**Molybdenum vacancies in crystals that contain carbon: defect formation energy and outward shift of the neighbours**

For 17 molybdenum vacancies in crystals that contain carbon we calculated the defect formation energy and outward shift of the neighbours with PET-OMat-S, using UPET, and the results are collected in the following table.

```
crystal,crystal structure,defect,defect formation energy (eV),mean outward shift of neighbours (Å)
TaWMo2C4,P3m1,"Mo vacancy (site 2 of 2), cell of 31 atoms",6.52,0.1
TaMoC2,P-6m2,"Mo vacancy, cell of 35 atoms",6.41,0.2
WMo2C3,P-6m2,"Mo vacancy, cell of 23 atoms",5.96,0.1
WMoC2,Pmm2,"Mo vacancy, cell of 31 atoms",5.52,0.1
MoC,WC type,"Mo vacancy, cell of 35 atoms",5.09,0.1
Hf2Mo2C3,R3m,"Mo vacancy (6-fold site), cell of 27 atoms",4.76,0.0
TiMoCN,P3m1,"Mo vacancy (next to 3 C and 3 N), cell of 31 atoms",4.59,0.1
CrMoC2,P-3m1,"Mo vacancy, cell of 35 atoms",4.36,0.0
TiMo3CN3,P3m1,"Mo vacancy (site 2 of 3), cell of 31 atoms",3.84,0.1
TiMoC2,R-3m,"Mo vacancy, cell of 27 atoms",3.74,0.0
HfMoC,P3m1,"Mo vacancy, cell of 26 atoms",3.72,0.1
MoSi4C5,P3m1,"Mo vacancy, cell of 39 atoms",2.65,0.1
WMoC,P3m1,"Mo vacancy, cell of 26 atoms",2.51,-0.1
NbAlMoC,P-6m2,"Mo vacancy, cell of 31 atoms",2.38,0.0
Ti2Mo2CN,I-4m2,"Mo vacancy, cell of 29 atoms",2.31,0.0
GaMo2C,P6_3/mmc,"Mo vacancy, cell of 31 atoms",1.17,-0.1
AlMo4P2C,P-3m1,"Mo vacancy (next to 3 C), cell of 31 atoms",0.84,-0.1
```

As a rule of thumb for this table, the defect formation energy is higher in crystals whose outward shift of the neighbours is larger. Not every pair fits. The Mo vacancy in MoSi4C5 has an outward shift of the neighbours of 0.1 Å and the Mo vacancy in Hf2Mo2C3 one of 0.0 Å, so the outward shift of the neighbours of the Mo vacancy in MoSi4C5 is larger, but the defect formation energy of the Mo vacancy in MoSi4C5 is lower: 2.65 eV, compared with 4.76 eV for the Mo vacancy in Hf2Mo2C3. The Mo vacancy in HfMoC and the Mo vacancy in CrMoC2 are another exception: the Mo vacancy in HfMoC has the larger outward shift of the neighbours (0.1 Å against 0.0 Å), yet its defect formation energy is lower, at 3.72 eV compared with 4.36 eV. Throughout, the defects carry no charge, and the atoms added or removed are exchanged with the pure elements.